Crystals of space group Amm2: density, mean nearest-neighbour distance and net spin moment per atom

We consider 12 crystals of space group Amm2. Their density, mean nearest-neighbour distance and net spin moment per atom were calculated with VASP 6.6.1 at the PBEsol level and are listed below.

| crystal | density (g/cm³) | mean nearest-neighbour distance (Å) | net moment per atom (μB) |
|---|---|---|---|
| MnNi | 8.8 | 2.4595 | 0.0 |
| TiTaN2 | 10.5 | 2.1676 | 0.0 |
| MgCu3O4 | 4.9 | 1.9163 | 0.1 |
| Co5RhW2 | 13.6 | 2.4887 | 0.2 |
| Fe2Ni3IrB6 | 9.2 | 1.9624 | 0.2 |
| V3Mn3Sn2 | 8.1 | 2.4302 | 0.4 |
| Co3Cu3Bi2 | 11.1 | 2.5091 | 0.5 |
| Co4NiRu3 | 10.8 | 2.4883 | 0.7 |
| Cr3Fe3Ge2 | 8.4 | 2.4744 | 0.8 |
| MnFePd3Pt3 | 14.8 | 2.7074 | 1.1 |
| Fe2CoPd3 | 10.4 | 2.5734 | 1.4 |
| MnFe11Pd2Pt2 | 10.6 | 2.5345 | 2.1 |

In general, a larger net spin moment per atom goes together with a larger mean nearest-neighbour distance. Not every pair follows this pattern. For Fe2Ni3IrB6 the net spin moment per atom is 0.2 μB and for MnNi it is 0.0 μB, so Fe2Ni3IrB6 has the larger net spin moment per atom, yet the mean nearest-neighbour distance of Fe2Ni3IrB6, 1.9624 Å, is smaller than the 2.4595 Å of MnNi. Another case that does not follow the tendency concerns Cr3Fe3Ge2 and Co5RhW2. Cr3Fe3Ge2 has the larger net spin moment per atom of the two (0.8 μB compared with 0.2 μB), whereas its mean nearest-neighbour distance is smaller, at 2.4744 Å compared with 2.4887 Å for Co5RhW2. A mean net spin moment per atom of 1.5 μB is found for the 3 crystals that contain palladium, compared with 0.3 μB for the rest.